The following table gives change in volume per atom, distance to the site's neighbours and substitution energy for 6 lithium-doped crystals that contain nitrogen. The values were obtained from r2SCAN calculations performed with the unnamed code.

```
crystal  crystal structure                      defect  change in volume (%)  mean distance to neighbours (Å)  substitution energy (eV)
NbN                WC type  Li-doped, cell of 36 atoms                 −0.80                             2.29                       2.3
InN               wurtzite  Li-doped, cell of 36 atoms                 −0.68                             2.17                       3.0
Zn3N2                 Ia-3  Li-doped, cell of 40 atoms                 −0.72                             2.13                      −0.4
TiN              rock salt  Li-doped, cell of 32 atoms                 −0.74                             2.13                       1.4
AlN               wurtzite  Li-doped, cell of 72 atoms                  0.49                             2.06                       6.2
Si3N4               P6_3/m  Li-doped, cell of 42 atoms                  1.60                             1.89                       7.5
```

In general, the distance to the site's neighbours is smaller where the change in volume per atom is larger, although the trend is not strict. The tendency does not hold for Li-doped InN compared with Li-doped TiN. Although the change in volume per atom of Li-doped InN is larger, −0.68 % as opposed to −0.74 %, its distance to the site's neighbours of 2.17 Å is larger than the 2.13 Å of Li-doped TiN. Of all entries, the distance to the site's neighbours is largest for Li-doped NbN, at 2.29 Å, and smallest for Li-doped Si3N4, at 1.89 Å.

The defects considered are neutral. Their energies are given for exchange of atoms with the pure elements.